Films that contain niobium: surface energy and density of states near the Fermi level

PBE calculations in the unnamed plane-wave code supply the surface energy and density of states near the Fermi level for the 15 films that contain niobium of this table.

```
crystal            crystal structure    film  surface energy (J/m²)  DOS within 0.2 eV of the Fermi level (states/eV per atom)
TiNbAl2Ru4(10-10)               R-3m   5.0 Å                  2.684                                                       0.79
TaNbAsP(100)                    Imm2  10.1 Å                  2.371                                                       0.56
HfNbAlC(11-20)                 P-3m1   8.0 Å                  2.403                                                       0.69
Ti5Nb(010)                        Cm   4.3 Å                  1.893                                                       1.84
NbFe6Ge6(10-11)               P6/mmm  11.5 Å                  1.375                                                       0.91
Nb3WSi8(010)                    Immm  12.2 Å                  1.921                                                       0.41
HfNbO4(010)                     Pmmn   3.6 Å                  0.664                                                       0.21
NbAl5(10-10)                  P6_322  13.0 Å                  1.663                                                       0.48
Ta2NbSi2Ge4(001)                C222  13.4 Å                  1.750                                                       0.70
NbMo5(100)                      P2/m   5.5 Å                  3.096                                                       1.21
NbN(11-20)                 NiAs type   7.5 Å                  2.542                                                       0.52
TiNb4N5(110)                  I4/mmm   6.6 Å                  1.329                                                       0.61
Ti3NbAl2C2(11-20)               P3m1   6.1 Å                  2.442                                                       0.66
TiNbInC(11-20)                 P-6m2   6.3 Å                  2.142                                                       0.62
TiTa2NbC4(11-20)                 R3m   6.3 Å                  3.313                                                       0.45
```

At 3.313 J/m², the surface energy of TiTa2NbC4(11-20) is the highest in the table. That of HfNbO4(010), at 0.664 J/m², is the lowest. The density of states near the Fermi level and the surface energy vary here without a clear connection.